Data on crystals of space group R3m: c-axis lattice thermal conductivity at 300 K and minimum optical phonon frequency

The table below gives the c-axis lattice thermal conductivity at 300 K and minimum optical phonon frequency of 9 crystals of space group R3m, calculated with PET-MAD-S 1.6 in UPET 0.3.1. The column of mean atomic mass follows directly from each formula rather than from the calculations.

```
crystal      mean atomic mass (u)  c-axis lattice thermal conductivity at 300 K (W/(m K))  min. optical phonon at Γ (cm⁻¹)
GaAlN2                         31                                                   117.7                              187
MgZnSeS                        50                                                    15.5                               75
Al3Ga2As3P2                    51                                                    22.8                               53
Al3GaInP5                      42                                                    15.7                               51
ZnCdSeS                        72                                                     9.4                               49
Al3GaInAs5                     64                                                    12.7                               42
InAlSb2                        96                                                    12.7                               39
Al3GaInSb5                     87                                                    11.3                               31
Zn5Cd2Se7                      79                                                     4.5                               23
```

There is a general tendency for a higher minimum optical phonon frequency to be accompanied by a lower mean atomic mass. The tendency does not hold for InAlSb2 and Zn5Cd2Se7. Here the crystal with the higher minimum optical phonon frequency, InAlSb2 (39 cm⁻¹ against 23 cm⁻¹), has the higher mean atomic mass (96 u against 79 u). The values of minimum optical phonon frequency span the interval between Zn5Cd2Se7, with 23 cm⁻¹, and GaAlN2, with 187 cm⁻¹.